For 10 films that contain oxygen, ionisation energy, electron affinity and minimum direct gap were computed with PBE+D3(BJ), using CP2K, and are collected below. Relaxation of the structures was done separately, with PBEsol, ahead of these runs.

\begin{tabular}{lrrrrr}
\hline
crystal & crystal structure & film & ionisation energy (eV) & electron affinity (eV) & minimum direct gap (eV) \\
\hline
La2SeO2(11-20) & P-3m1 & 6.1 Å & 3.8 & 1.89 & 2.04 \\
MgZn3O4(11-20) & R3m & 4.8 Å & 5.7 & 3.88 & 1.83 \\
Mg2ZnCdO4(11-20) & R-3m & 6.1 Å & 4.8 & 4.21 & 0.64 \\
ZnO(10-10) & wurtzite & 5.6 Å & 5.9 & 4.54 & 1.35 \\
GeSnO4(010) & Cmmm & 9.8 Å & 7.1 & 6.29 & 0.87 \\
MgZn2O3(11-20) & P3m1 & 6.5 Å & 5.8 & 3.91 & 1.86 \\
KSbO2(001) & C2/c & 4.6 Å & 4.5 & 2.21 & 2.26 \\
LuGaO3(001) & C2/m & 11.9 Å & 6.5 & 4.79 & 1.68 \\
Ag2O(111) & Pn-3m & 8.1 Å & 5.1 & 4.58 & 0.56 \\
GaAuO3(010) & Cc & 6.3 Å & 6.6 & 5.03 & 1.63 \\
\hline
\end{tabular}

On the whole, electron affinity and minimum direct gap move in opposite directions. Where the electron affinity is larger, the minimum direct gap is mostly smaller. Compared with Mg2ZnCdO4(11-20), LuGaO3(001) has a larger electron affinity, 4.79 eV against 4.21 eV, and nevertheless a larger minimum direct gap, 1.68 eV against 0.64 eV. One more exception: GeSnO4(010) has a larger electron affinity than Ag2O(111) (6.29 eV against 4.58 eV), and yet its minimum direct gap of 0.87 eV is larger than Ag2O(111)'s 0.56 eV. The electron affinity of ZnO(10-10) is 4.54 eV, close to the 4.58 eV of Ag2O(111), yet the minimum direct gap is 1.35 eV for one and 0.56 eV for the other. Of all entries, KSbO2(001) comes out with the largest minimum direct gap (2.26 eV) and Ag2O(111) with the smallest minimum direct gap (0.56 eV).